The following table holds calculated values. It gives the band gap on the k-point mesh and net spin moment per atom for 6 crystals that contain zinc. The calculations used r2SCAN in VASP 6.6.1. The crystal structures had been relaxed beforehand with a different method, PBE+U. A gap below 0.1 eV counts as zero. The mean atomic mass is fixed by the composition. It was not calculated.

```
crystal              gap on the k-point mesh (eV)  mean atomic mass (u)  net moment per atom (μB)
CaZnNiF6 (P-31c)                             3.57                  30.9                      0.22
Zn2CoSe2O9 (P2_1/m)                          0.81                  35.1                      0.21
Zn2CrP2O9 (C2)                               0.68                  27.8                      0.14
CsZn3FeF9 (P-6c2)                            0.15                  39.7                      0.29
ZnCr4CuO8 (F-43m)                            0.00                  33.2                      0.79
Rb4ZnFe3F12 (R-3m)                           0.00                  40.1                      0.60
```

As a rule, a larger band gap on the k-point mesh goes with a smaller net spin moment per atom in this table. CaZnNiF6 and Zn2CrP2O9 form an exception. CaZnNiF6 has the larger band gap on the k-point mesh of the two, with 3.57 eV against 0.68 eV. Its net spin moment per atom, however, is larger, with 0.22 μB against 0.14 μB.